**On the minimum optical phonon frequency, formation energy and maximum zone-centre phonon frequency without LO shift of crystals of space group Cmmm**

For 11 crystals of space group Cmmm we list here the minimum optical phonon frequency, formation energy and maximum zone-centre phonon frequency without LO shift, which were obtained from calculations with PET-OMat-S, carried out in UPET.

```
crystal   min. optical phonon at Γ (cm⁻¹)  formation energy (eV/atom)  max. phonon at Γ, no LO shift (cm⁻¹)
Al4Ni3Pt                            87.03                       -0.72                                368.69
Ga2AgAs2                           -42.41                        0.12                                147.68
Mn2Ni2N                            -93.63                       -0.18                                509.91
CoAg                               -58.86                        0.47                                213.45
ZnGa2As2                           -38.61                        0.11                                158.77
V2Se5                              -91.66                       -0.27                                242.31
Fe3Co2Pd                            88.94                        0.03                                266.48
NbCrS4                              35.04                       -0.68                                388.85
Zr3HfN4                            122.78                       -1.82                                490.99
Ta3Ga                               44.41                       -0.09                                207.30
FePd3                               46.59                       -0.07                                236.13
```

Comparing the formation energy with the maximum zone-centre phonon frequency without LO shift, one finds that a higher formation energy goes with a lower maximum zone-centre phonon frequency without LO shift in most of the table. The tendency does not hold everywhere. Compared with Al4Ni3Pt, Mn2Ni2N has the higher formation energy (-0.18 eV/atom against -0.72 eV/atom) but a maximum zone-centre phonon frequency without LO shift that is higher, 509.91 cm⁻¹ against 368.69 cm⁻¹. Negative values in the phonon table are to be read as imaginary frequencies, which signal that the structure in this form does not correspond to a stable arrangement.